# Table of density and volume per atom for crystals that contain cobalt

This table covers 14 crystals that contain cobalt. Their density and volume per atom were obtained from calculations with r2SCAN+rVV10 in the unnamed plane-wave code. The mean atomic mass is not a calculated result but follows directly from the chemical formula.

<table>
<tr><th>crystal</th><th>density (g/cm³)</th><th>mean atomic mass (u)</th><th>volume per atom (Å³)</th></tr>
<tr><td>Al5Co (I4/mcm)</td><td>3.5</td><td>32.31</td><td>15.2</td></tr>
<tr><td>BaCoF6 (R-3m)</td><td>4.7</td><td>38.78</td><td>13.7</td></tr>
<tr><td>CoF2 (rutile)</td><td>4.7</td><td>32.31</td><td>11.4</td></tr>
<tr><td>CoNiPdPtSi8 (R3m)</td><td>6.3</td><td>53.65</td><td>14.2</td></tr>
<tr><td>V3Co (Pm-3n)</td><td>7.2</td><td>52.94</td><td>12.2</td></tr>
<tr><td>Co2Pt3Si10 (I4/mmm)</td><td>7.6</td><td>65.60</td><td>14.4</td></tr>
<tr><td>Co2B (antifluorite)</td><td>7.7</td><td>42.89</td><td>9.3</td></tr>
<tr><td>Co3PdSi3Ge (R3)</td><td>7.8</td><td>55.01</td><td>11.7</td></tr>
<tr><td>Al4CoPd4 (Cm)</td><td>7.9</td><td>65.84</td><td>13.8</td></tr>
<tr><td>In2Co (P4/mmm)</td><td>8.4</td><td>96.19</td><td>18.9</td></tr>
<tr><td>AlGa4Co5 (P4/mmm)</td><td>8.8</td><td>60.05</td><td>11.4</td></tr>
<tr><td>InFeCo2 (Heusler)</td><td>9.2</td><td>72.13</td><td>13.0</td></tr>
<tr><td>NbCo2 (cubic Laves)</td><td>9.5</td><td>70.26</td><td>12.3</td></tr>
<tr><td>Al2CoPd6 (Cm)</td><td>9.8</td><td>83.49</td><td>14.1</td></tr>
</table>

- On the whole, the density increases with the mean atomic mass, though the trend admits exceptions.
- Take In2Co and NbCo2. The mean atomic mass of In2Co is higher, 96.19 u against 70.26 u, but its density, 8.4 g/cm³, is lower than that of NbCo2, 9.5 g/cm³.
- Heavier atoms would by themselves raise the density of In2Co relative to NbCo2. They occupy more room, however (18.9 Å³ against 12.3 Å³ per atom), and this makes In2Co the less dense crystal.
- The tendency is also broken by CoNiPdPtSi8 and Co2B, since the higher mean atomic mass belongs to CoNiPdPtSi8 (53.65 u, against 42.89 u for Co2B) while CoNiPdPtSi8 has the lower density (6.3 g/cm³, against 7.7 g/cm³).
- The volume per atom of CoNiPdPtSi8 is 14.2 Å³, against 9.3 Å³ for Co2B. This larger volume explains why CoNiPdPtSi8 is the less dense crystal even though its atoms are heavier on average.
- Of all entries, the highest density belongs to Al2CoPd6 (9.8 g/cm³) and the lowest density to Al5Co (3.5 g/cm³).